For 7 crystals of space group R-3 that contain fluorine, the lattice parameter a and band gap were calculated with PW91 using VASP, and the results are collected in the following table.

| crystal | a (Å) | band gap (eV) |
|---|---|---|
| ZnPtF6 | 5.15 | 1.933 |
| ZnWF6 | 5.27 | 0.000 |
| CdPtF6 | 5.31 | 2.037 |
| ScGaF6 | 5.46 | 6.309 |
| CaPtF6 | 5.51 | 2.501 |
| LiNbF6 | 5.60 | 5.301 |
| MnWF6 | 5.65 | 0.000 |

In this set, MnWF6 stands at the top in lattice parameter a, with 5.65 Å, and ZnPtF6 at the bottom, with 5.15 Å. Sorting the crystals by band gap reveals no consistent pattern in their lattice parameter a.